Lattice parameter c, band gap and mean nearest-neighbour distance in a set of crystals of space group I-42m that contain arsenic

Here we have calculated the lattice parameter c, band gap and mean nearest-neighbour distance for 10 crystals of space group I-42m that contain arsenic, using LDA as the method and GPAW as the program, and collected the results in a table. The mean atomic mass in the table is not a result of the calculations. It follows directly from the chemical formula.

```
crystal      mean atomic mass (u)   c (Å)  band gap (eV)  mean nearest-neighbour distance (Å)
Cu3AsSe4                     72.7  10.862           0.00                                2.351
Al4AsP3                      34.5  10.968           1.25                                2.364
Ga4As3P                      66.8  11.161           0.77                                2.392
Al4As3P                      45.5  11.168           1.22                                2.393
Ga3AlAs4                     67.0  11.267           0.82                                2.438
AlIn3As4                     83.9  11.825           0.21                                2.506
In4AsP3                      78.4  11.735           0.35                                2.530
In4As3P                      89.4  11.935           0.00                                2.557
Na4MgZn3As4                  51.0  13.914           0.52                                2.685
Na4Mg3ZnAs4                  44.2  13.990           0.89                                2.710
```

Of all the crystals listed, Na4Mg3ZnAs4 has the largest lattice parameter c (13.990 Å) and Cu3AsSe4 the smallest (10.862 Å). As a rule of thumb for this table, a larger lattice parameter c mostly comes with a larger mean nearest-neighbour distance, even if not every pair of crystals follows it. An exception can be found in AlIn3As4 and In4AsP3. With 11.825 Å, AlIn3As4 has a larger lattice parameter c than In4AsP3 with 11.735 Å, yet its mean nearest-neighbour distance (2.506 Å) is smaller than the mean nearest-neighbour distance of In4AsP3 (2.530 Å). If we follow one element down its group, as in Al4As3P 11.168 Å, Ga4As3P 11.161 Å, In4As3P 11.935 Å, the lattice parameter c goes up at some steps and down at others.